# A table of density and mean nearest-neighbour distance for crystals of space group P-3m1 that contain carbon

For 7 crystals of space group P-3m1 that contain carbon I computed the density and mean nearest-neighbour distance with rSCAN in VASP. The table gives the results.

```
crystal,density (g/cm³),mean nearest-neighbour distance (Å)
K2PdC2,2.9,2.10
Rb2PdC2,3.8,2.17
Na2PdC2,3.3,1.94
Nb2CN,8.1,2.20
Ti3Nb3Al2C4,5.5,2.27
Cs2PdC2,4.5,2.24
MgAl2C2,3.0,2.10
```

The mean nearest-neighbour distance and the density tend to go together: a larger mean nearest-neighbour distance mostly comes with a higher density. An exception to this tendency: K2PdC2 has a mean nearest-neighbour distance of 2.10 Å, above the 1.94 Å of Na2PdC2, but its density (2.9 g/cm³) is lower than that of Na2PdC2 (3.3 g/cm³). For the 4 crystals that contain palladium, the density averages 3.6 g/cm³, while the others average 5.5 g/cm³. Replacing one element by the next in its group, as in Na2PdC2 3.3 g/cm³, K2PdC2 2.9 g/cm³, Rb2PdC2 3.8 g/cm³, Cs2PdC2 4.5 g/cm³, moves the density up and down rather than steadily. The highest density I found is that of Nb2CN (8.1 g/cm³). The lowest density is that of K2PdC2 (2.9 g/cm³).